The density, Poisson's ratio, elastic constant C11 and longitudinal speed of sound of crystals of space group P-6m2 that contain tin

The table below lists the density, Poisson's ratio, elastic constant C11 and longitudinal speed of sound of 15 crystals of space group P-6m2 that contain tin, calculated with MACE-MPA-0 in MACE.

```
crystal    density (g/cm³)  Poisson's ratio  C11 (GPa)  longitudinal speed of sound (km/s)
InNi6Sn                9.4             0.32      241.1                                 5.1
Fe3Ni3Sn2              8.9             0.33      196.5                                 4.8
Cu3Pd3Sn2              9.9             0.35      158.6                                 4.1
Ni3SnBi                9.9             0.32      168.2                                 4.1
Ni3Ag3Sn2              9.5             0.36      132.3                                 3.9
Sc3Mn3Sn2              5.8             0.30       81.7                                 3.7
Ta3Mn3Sn2             11.4             0.36      171.6                                 3.7
Cu3Ag3Sn2              9.1             0.37       97.1                                 3.4
InNiSn2                7.4             0.36       81.7                                 3.3
InAg6Sn                9.5             0.36       89.8                                 3.1
CuAu2Sn3              10.1             0.39       89.1                                 3.0
InCuSn2                7.1             0.39       62.9                                 3.0
InAgSn2                7.1             0.41       49.1                                 2.7
AgSn3                  7.6             0.47       52.8                                 2.7
Au2SnBi               11.9             0.41       81.2                                 2.7
```

In most cases, a higher longitudinal speed of sound is accompanied by a lower Poisson's ratio. Compared with Sc3Mn3Sn2, Fe3Ni3Sn2 has the higher longitudinal speed of sound (4.8 km/s against 3.7 km/s) and nevertheless the higher Poisson's ratio (0.33 against 0.30), contrary to the tendency. Another case of this kind concerns Cu3Ag3Sn2 and InAg6Sn. Of the two, Cu3Ag3Sn2 has the higher longitudinal speed of sound, 3.4 km/s as opposed to 3.1 km/s, whereas its Poisson's ratio is higher: 0.37 against 0.36 for InAg6Sn. Of the crystals in the table, AgSn3 has the highest Poisson's ratio (0.47) and Sc3Mn3Sn2 the lowest (0.30).